Density of states near the Fermi level and defect formation energy for a set of point defects in crystals that contain tantalum

The table below lists the density of states near the Fermi level and defect formation energy of 13 point defects in crystals that contain tantalum. All values were calculated with PBEsol in GPAW.

| crystal | crystal structure | defect | DOS within 0.4 eV of the Fermi level (states/eV per atom) | defect formation energy (eV) |
|---|---|---|---|---|
| Ta2V3Mn | R-3m | V vacancy, cell of 23 atoms | 0.857 | 3.60 |
| TaMo3 | R-3m | Ta vacancy, cell of 31 atoms | 0.665 | 4.07 |
| TaWMo | I4mm | Mo-on-Ta antisite, cell of 27 atoms | 0.414 | 0.40 |
| Ta2N | P-31m | H interstitial, cell of 28 atoms | 0.399 | 0.07 |
| TaW3 | Fm-3m | W-on-Ta antisite, cell of 32 atoms | 0.390 | 0.37 |
| TaMnAl10 | P312 | Al vacancy (site 4 of 5), cell of 35 atoms | 0.363 | 1.33 |
| Ta4GaSe8 | F-43m | Se vacancy (3-fold site), cell of 25 atoms | 0.363 | 3.45 |
| ZrHfTa2O8 | Pm | Ta vacancy (site 1 of 2), cell of 23 atoms | 0.320 | 2.67 |
| TaSnS2 | P6_3/mmc | O interstitial, cell of 33 atoms | 0.302 | -1.91 |
| HfTi2TaSi8 | Pm | Si vacancy (site 2 of 8), cell of 23 atoms | 0.296 | 0.59 |
| TaNbC2 | R-3m | Ta vacancy, cell of 27 atoms | 0.290 | 4.61 |
| Ta2Nb3CN4 | Cm | H interstitial, cell of 31 atoms | 0.241 | 0.02 |
| Ta2Nb3N5 | P-6m2 | B interstitial, cell of 41 atoms | 0.173 | 4.84 |

The defect formation energy ranges from -1.91 eV for the O interstitial in TaSnS2 to 4.84 eV for the B interstitial in Ta2Nb3N5. No clear trend connects the density of states near the Fermi level with the defect formation energy here.

The defect energies are for neutral defects. They refer to atoms exchanged with the pure elements.